The table below gives the lattice parameter a and density of 6 crystals of space group R-3m that contain selenium, which I calculated with vdW-DF-C09 in SIESTA. Unlike the other columns, the mean atomic mass is fixed by the formula.

```
crystal  a (Å)  mean atomic mass (u)  density (g/cm³)
CsScSe2  3.991                    84            4.955
CsYSe2   4.184                    95            5.057
CsLaSe2  4.430                   107            5.106
MgZnSe2  3.806                    62            5.264
LiBiSe2  4.106                    93            6.544
TlBiSe2  4.272                   143            8.074
```

Where the mean atomic mass is higher, the lattice parameter a tends to be larger too. TlBiSe2 and CsLaSe2 go against this: TlBiSe2 has the higher mean atomic mass of the two (143 u against 107 u), yet its lattice parameter a is smaller (4.272 Å against 4.430 Å).